## Band gap, density and mean nearest-neighbour distance of crystals that contain aluminium

The table below lists the band gap, density and mean nearest-neighbour distance of 19 crystals that contain aluminium, all calculated with MS2 in GPAW 26.7.0.

```
crystal      structure  band gap (eV)  density (g/cm³)  mean nearest-neighbour distance (Å)
Al2RhRu        Heusler          0.000             8.08                                2.582
AlRu         CsCl type          0.000             7.99                                2.586
Zr3Al3Cu2Pd      P-62m          0.000             6.47                                2.608
AlNi         CsCl type          0.000             6.06                                2.480
AlIn3SbAs3        P3m1          0.000             5.28                                2.617
AlGaInSb2As         Cm          0.669             5.14                                2.574
AlGaIn2As4       P-42m          0.705             5.11                                2.512
InAlSb2          P-4m2          1.002             5.06                                2.711
ScAl2GaN4         P4mm          1.138             4.92                                2.013
AlGaB2N4          Amm2          3.291             4.35                                1.695
Al2Ga           I4/mmm          0.000             4.13                                2.835
LaAlAsP           P3m1          0.506             3.99                                2.553
Al2InAsP2         P3m1          0.972             3.71                                2.430
AlInP2           P-4m2          1.883             3.70                                2.423
AlInP2             R3m          1.669             3.69                                2.410
Al4SeCN2         I-42m          0.682             3.58                                1.998
ScAlN2            P3m1          3.432             3.35                                1.941
Al3As2P          I-4m2          1.808             3.28                                2.421
Al3GaP4          P-43m          2.018             2.77                                2.371
```

If we sort by mean nearest-neighbour distance, Al2Ga comes out on top with 2.835 Å and AlGaB2N4 ends up last with 1.695 Å. As a rule, a larger band gap tends to come with a smaller mean nearest-neighbour distance in this table, though not in every case. An exception appears with InAlSb2 and AlNi. Although InAlSb2 has the larger band gap (1.002 eV against 0.000 eV), its mean nearest-neighbour distance of 2.711 Å is larger than the 2.480 Å of AlNi. Compare AlGaInSb2As and Al4SeCN2. Their band gap is nearly the same (0.669 eV and 0.682 eV), but their mean nearest-neighbour distance differs clearly: 2.574 Å against 1.998 Å.